For this sheet I ran PBE calculations in PySCF on 7 crystals that contain terbium. The table gives the resulting net spin moment per atom, degree of spin polarisation near the Fermi level and Fermi velocity. I took the crystal structures from earlier relaxations with PBEsol. Unlike the other columns, the mean atomic mass comes from the formula and not from any calculation.

```
crystal     structure  net moment per atom (μB)  mean atomic mass (u)  degree of spin polarisation (%)  mean Fermi velocity (×10⁵ m/s)
TbGaCd2       Heusler                     1.625                   113                             65.7                            2.06
TbZn2Ga       Heusler                     1.649                    90                             58.4                            2.62
LiTbBi   half-Heusler                     2.727                   125                             33.6                            2.73
LiTbSn   half-Heusler                     2.473                    95                             17.8                            2.81
LiTbIn   half-Heusler                     2.380                    94                             15.1                            2.86
LiTbSi   half-Heusler                     2.406                    65                             34.3                            3.50
TbGaAg2       Heusler                     1.525                   111                             17.2                            7.07
```

The Fermi velocity ranges from 2.06 ×10⁵ m/s for TbGaCd2 up to 7.07 ×10⁵ m/s for TbGaAg2. The Fermi velocity and the degree of spin polarisation near the Fermi level tend to move in opposite directions: where the Fermi velocity is higher, the degree of spin polarisation near the Fermi level is mostly lower. I note an exception in LiTbSi and LiTbSn: LiTbSi has the higher Fermi velocity (3.50 ×10⁵ m/s, against 2.81 ×10⁵ m/s for LiTbSn), while its degree of spin polarisation near the Fermi level of 34.3 % is higher than the 17.8 % of LiTbSn.